The band gap and formation energy of 9 crystals of space group Immm that contain oxygen were calculated with r2SCAN in VASP 6.6.1 and are listed below. Mean atomic mass: taken from the formula, not from the calculations.

| crystal | band gap (eV) | mean atomic mass (u) | formation energy (eV/atom) |
|---|---|---|---|
| Ir3SnO8 | 0.00 | 68.61 | −1.120 |
| W3SiO8 | 0.00 | 58.97 | −2.176 |
| Lu2WMoO8 | 0.00 | 63.14 | −2.862 |
| Ti3SiO8 | 1.99 | 24.97 | −3.203 |
| Ta3NbAl4O16 | 2.15 | 41.65 | −3.165 |
| Zr3SiO8 | 3.04 | 35.81 | −3.413 |
| Hf3SiO8 | 3.35 | 57.63 | −3.536 |
| Hf2SiSnO8 | 3.39 | 52.65 | −3.048 |
| Ca2MgO3 | 4.73 | 25.41 | −3.074 |

- The mean atomic mass tends to be higher where the formation energy is higher.
- This does not hold for Ca2MgO3 and Hf3SiO8. The formation energy of Ca2MgO3, −3.074 eV/atom, exceeds the −3.536 eV/atom of Hf3SiO8, but the mean atomic mass of Ca2MgO3 is lower: 25.41 u against 57.63 u.
- The formation energy falls step by step along Ti3SiO8 −3.203 eV/atom, Zr3SiO8 −3.413 eV/atom, Hf3SiO8 −3.536 eV/atom, where one element is replaced by the next in its group.
- Ir3SnO8 has the highest formation energy in the table, −1.120 eV/atom, and Hf3SiO8 the lowest, −3.536 eV/atom.
- Hf2SiSnO8 and Ca2MgO3 have nearly the same formation energy (−3.048 eV/atom and −3.074 eV/atom) but clearly different mean atomic masses: 52.65 u and 25.41 u.